For 8 point defects in crystals that contain tantalum, the defect formation energy and maximum shift of a host atom were calculated with PET-OMAD-S, using UPET 0.3.1. The results are given in the table below.

```
crystal   crystal structure                                                      defect  defect formation energy (eV)  max. shift of a host atom (Å)
ScTaH2                 Pmmm                            C interstitial, cell of 33 atoms                          0.17                            0.2
TiTaNbC3               Imm2                   C vacancy (site 2 of 3), cell of 29 atoms                          0.61                            0.1
TaNbS2F4             P4/mmm                           Ta interstitial, cell of 33 atoms                          1.27                            0.7
TaNbN                  P3m1                                Ta vacancy, cell of 26 atoms                          2.55                            0.1
TaSiC2               P6_3mc  Si-on-C antisite (next to 1 Si and 3 Ta), cell of 32 atoms                          2.71                            0.7
Ta4NbN5               P-6m2                   N vacancy (site 3 of 3), cell of 39 atoms                          4.21                            0.0
ZrTa2C3                Pmmm                            C interstitial, cell of 25 atoms                          4.35                            0.6
ZrTa5C6               P-3m1                  Ta vacancy (site 1 of 3), cell of 35 atoms                          5.89                            0.1
```

Within this table, the defect formation energy and the maximum shift of a host atom appear to be unrelated. The defects are neutral, and their energies refer to atoms exchanged with the pure elements.